## Mean nearest-neighbour distance and lattice parameter c of crystals of space group Pmm2

For 6 crystals of space group Pmm2, we calculated the mean nearest-neighbour distance and lattice parameter c with PBE+D3, running GPAW 26.7.0. Here is what came out. Unlike the other columns, the mean atomic mass comes straight from the formula rather than from the calculations.

```
crystal	mean nearest-neighbour distance (Å)	c (Å)	mean atomic mass (u)
ZnCdSeS	2.429	5.80	72.2
AlGaIn2As2P2	2.465	5.82	67.3
AlGaIn2As4	2.527	5.92	78.3
ZnHgTeSe	2.577	6.15	118.1
GaInSbAs	2.606	6.16	95.3
Al2In2BiSbAs2	2.609	6.19	95.5
```

Ordering the table by mean nearest-neighbour distance or by lattice parameter c makes no difference, since the sequence is the same either way.